The following table gives 10 films with (111) faces together with their density of states near the Fermi level and maximum atomic spin moment, as obtained from PBEsol calculations run in VASP 6.6.1.

| crystal | crystal structure | film | DOS within 0.2 eV of the Fermi level (states/eV per atom) | max. spin moment of an atom (μB) |
|---|---|---|---|---|
| GdZrPt6(111) | – | 9 Å, Zr at the surface | 0.93 | 6.780 |
| CoAu(111) | – | 8 Å, Au at the surface | 0.42 | 1.650 |
| AlCo3(111) | Cu3Au type | 8.1 Å | 1.38 | 1.504 |
| Rb2OsBr6(111) | Fm-3m | 11.9 Å | 0.59 | 1.403 |
| Cr6Co(111) | – | 11 Å, Co at the surface | 0.89 | 1.124 |
| TiAg3(111) | Cu3Au type | 4.7 Å | 1.22 | 0.963 |
| Ni3Au2(111) | – | 10 Å, Au at the surface | 1.22 | 0.689 |
| Ni(111) | – | 10 Å, Ni at the surface | 1.75 | 0.663 |
| Fe(111) | fcc | 3.9 Å | 1.71 | 0.444 |
| MgZr6Ti(111) | – | 10 Å, Ti at the surface | 1.48 | 0.070 |

- Of all the crystals in the table, GdZrPt6(111) has the largest maximum atomic spin moment, at 6.780 μB, and MgZr6Ti(111) the smallest maximum atomic spin moment, at 0.070 μB.
- The maximum atomic spin moment runs against the density of states near the Fermi level here. In most pairs of crystals, the one with the higher density of states near the Fermi level has the smaller maximum atomic spin moment.
- Look at GdZrPt6(111) and Rb2OsBr6(111) to see that the rule is not strict: GdZrPt6(111) has a higher density of states near the Fermi level (0.93 states/eV per atom against 0.59 states/eV per atom), but a larger maximum atomic spin moment (6.780 μB against 1.403 μB).